### Work function, surface energy and density of states near the Fermi level of films with (001) faces from calculation

Below are 10 films with (001) faces. Their work function, surface energy and density of states near the Fermi level come from PBEsol calculations carried out in VASP.

```
crystal       crystal structure    film  work function (eV)  surface energy (J/m²)  DOS within 0.2 eV of the Fermi level (states/eV per atom)
PdSi(001)                  Pnma  18.3 Å                4.65                   1.80                                                      0.337
OsO2(001)                rutile  11.2 Å                4.16                   2.29                                                      0.401
NiAs2(001)                 Pnnm   8.8 Å                4.87                   1.23                                                      0.493
CoPdSi2(001)               P2_1   4.6 Å                4.79                   1.20                                                      0.519
ZrSi2(001)                 Fddd   8.9 Å                3.39                   1.87                                                      0.564
PtMo(001)                  Pmma  14.7 Å                5.24                   2.51                                                      0.845
FeGe(001)                 P2_13   6.9 Å                4.50                   1.69                                                      0.920
Ta(001)                     bcc  13.1 Å                3.92                   2.74                                                      0.963
Hf2Au(001)               I4/mmm  17.3 Å                4.12                   2.91                                                      1.075
Mn2Fe3(001)                C2/m   4.4 Å                3.97                   3.09                                                      1.292
```

Mn2Fe3(001) has the highest surface energy in the table, 3.09 J/m², and CoPdSi2(001) the lowest, 1.20 J/m². Crystals with a higher surface energy mostly have a higher density of states near the Fermi level as well. The tendency does not hold for PdSi(001) and CoPdSi2(001). Although PdSi(001) has the higher surface energy, 1.80 J/m² compared with 1.20 J/m², its density of states near the Fermi level of 0.337 states/eV per atom is lower than the 0.519 states/eV per atom of CoPdSi2(001). Averaged over the 3 crystals that contain silicon, the surface energy is 1.62 J/m². For the remaining crystals the mean is 2.35 J/m².